**Films with (010) faces: electron affinity and band gap**

In this section I turn to 13 films with (010) faces. Their electron affinity and band gap, as listed below, come from calculations with PBE that I carried out in VASP 6.6.1.

| crystal | crystal structure | film | electron affinity (eV) | band gap (eV) |
|---|---|---|---|---|
| Pb2O3(010) | P2_1/c | 11.5 Å | 4.146 | 0.9 |
| MgWO4(010) | P2/c | 17.3 Å | 3.536 | 3.4 |
| Al2AsP(010) | Cm | 4.0 Å | 3.729 | 2.1 |
| KYC4(010) | C2/m | 7.7 Å | 3.041 | 2.7 |
| BaF2(010) | Pnma | 6.2 Å | 1.058 | 5.6 |
| Al2InSb3(010) | Imm2 | 13.5 Å | 4.026 | 0.7 |
| AlInCu2O4(010) | C2/m | 4.6 Å | 4.388 | 0.4 |
| AlGa4As5(010) | Cm | 4.1 Å | 3.693 | 1.6 |
| Si2GeC(010) | Cm | 3.4 Å | 4.024 | 0.8 |
| Ga3SbAs2(010) | Imm2 | 12.5 Å | 4.013 | 0.5 |
| BaI2(010) | Pnma | 5.4 Å | 2.519 | 4.2 |
| HfO2(010) | Pca2_1 | 10.1 Å | 3.533 | 3.5 |
| Cs3ClO(010) | Pnma | 6.7 Å | 1.181 | 0.9 |

Looking down the table, I see that the crystals with a larger band gap mostly show a smaller electron affinity. I note an exception in MgWO4(010) and Cs3ClO(010). Although MgWO4(010) has a larger band gap (3.4 eV) than Cs3ClO(010) (0.9 eV), its electron affinity of 3.536 eV is larger than the 1.181 eV found for Cs3ClO(010). The 4 crystals that contain aluminium have a mean electron affinity of 3.959 eV, the others one of 3.006 eV.